Data brief: substitution energy, change in volume per atom and distance to the site's neighbours of point defects in crystals that contain lutetium

Each row is one of 14 point defects in crystals that contain lutetium. The columns give substitution energy, change in volume per atom and distance to the site's neighbours. Every value was calculated with MACE-MPA-0, using MACE.

```
crystal,crystal structure,defect,substitution energy (eV),change in volume (%),mean distance to neighbours (Å)
LaLuF6,P2/m,"Hf-doped, cell of 32 atoms",1.39,-3.4,2.15
SrLu2O4,Cmcm,"In-doped, cell of 28 atoms",3.92,-0.8,2.55
LaLuO3,P3m1,"Hf-doped, cell of 30 atoms",0.54,-0.8,2.04
LuY2ScO6,P3m1,"Mg-doped, cell of 40 atoms",3.43,0.1,2.48
LuF3,P-3m1,"Ca-doped, +1.2% biaxial strain in the (0001) plane, cell of 36 atoms",3.32,0.3,2.37
LuCu5,F-43m,"Fe-doped, cell of 24 atoms",1.08,0.3,2.93
LuScSi2O7,C2,"N-doped, cell of 33 atoms",4.90,0.6,1.68
Lu2CdS4,spinel,"Ag-doped, cell of 28 atoms",1.13,0.8,2.60
LuPO4,I4_1/amd,"Y-doped, cell of 36 atoms",0.20,1.0,2.35
LuScPt2Bi2,R3m,"Ag-doped, cell of 24 atoms",2.06,1.2,2.94
LuTaO4,P2/c,"Hf-doped, cell of 24 atoms",-0.01,1.6,2.10
Lu3GaO6,R-3,"Cd-doped, cell of 40 atoms",3.48,2.4,2.24
Lu2TaNbO8,P2,"N-doped, cell of 24 atoms",4.48,2.9,1.97
LuCu2O4,I4_1/a,"Hg-doped, cell of 28 atoms",1.49,3.6,2.24
```

At the top of the substitution energy range is N-doped LuScSi2O7, with 4.90 eV. At the bottom is Hf-doped LuTaO4, with -0.01 eV. No clear trend links the substitution energy to the distance to the site's neighbours here. Mean substitution energy: 3.46 eV for the 3 crystals that contain scandium, 1.91 eV for all others. The defect energies are for neutral defects. Atoms are exchanged with the pure elements.